I calculated the change in volume per atom and maximum atomic spin moment of 7 vanadium-doped crystals that contain nitrogen with PBE, using VASP 6.6.1, and the values are collected below.

| crystal | crystal structure | defect | change in volume (%) | max. spin moment of an atom (μB) |
|---|---|---|---|---|
| ZrN | I4/mmm | V-doped, +3% biaxial strain in the (001) plane, cell of 32 atoms | -0.60 | 1.634 |
| HfTiN2 | Cmmm | V-doped, cell of 24 atoms | -0.29 | 1.477 |
| Si2GeN4 | I-42d | V-doped, cell of 28 atoms | 0.67 | 0.934 |
| Si3N4 | I-43d | V-doped, cell of 28 atoms | 2.10 | 0.933 |
| Ge2SiN4 | I-42d | V-doped, cell of 28 atoms | 2.23 | 0.898 |
| HfTi2CN2 | I4/mmm | V-doped, cell of 30 atoms | -0.30 | 0.860 |
| ZrHfTi2N4 | Cmmm | V-doped, cell of 32 atoms | -1.70 | 0.798 |

Of all entries, V-doped Ge2SiN4 shows the largest change in volume per atom, at 2.23 %, while the smallest change in volume per atom belongs to V-doped ZrHfTi2N4, at -1.70 %. In this table I see no clear relation between the maximum atomic spin moment and the change in volume per atom. The mean change in volume per atom is 1.67 % for the 3 crystals that contain silicon and -0.72 % for the remaining ones.